## Density, maximum atomic spin moment and volume per atom in a set of crystals that contain manganese

We used VASP with PBEsol to calculate the density, maximum atomic spin moment and volume per atom of 8 crystals that contain manganese. The table shows what came out.

| crystal | structure | density (g/cm³) | max. spin moment of an atom (μB) | volume per atom (Å³) |
|---|---|---|---|---|
| Mn2NiCuBiSb | P-4m2 | 8.685 | 3.87 | 17.935 |
| BaMn2Al2 | I4/mmm | 4.647 | 3.30 | 21.523 |
| MnNi | Amm2 | 8.811 | 2.07 | 10.707 |
| MgMn3C | Pm-3m | 5.885 | 1.84 | 11.351 |
| Mn2Ni5Pt | Pmmm | 10.857 | 3.17 | 11.441 |
| NbMnNiIr | Pmm2 | 12.287 | 2.66 | 13.472 |
| MnFe2NiB2 | Cmm2 | 7.957 | 1.61 | 8.589 |
| Ca2ScMnBi4 | P-4m2 | 7.636 | 3.70 | 27.617 |

Most of the time, the crystals whose maximum atomic spin moment is larger are also the ones whose volume per atom is larger. Mn2NiCuBiSb and BaMn2Al2 depart from this pattern. The maximum atomic spin moment is larger for Mn2NiCuBiSb (3.87 μB) than for BaMn2Al2 (3.30 μB), yet the volume per atom of Mn2NiCuBiSb, at 17.935 Å³, is smaller than the 21.523 Å³ found for BaMn2Al2.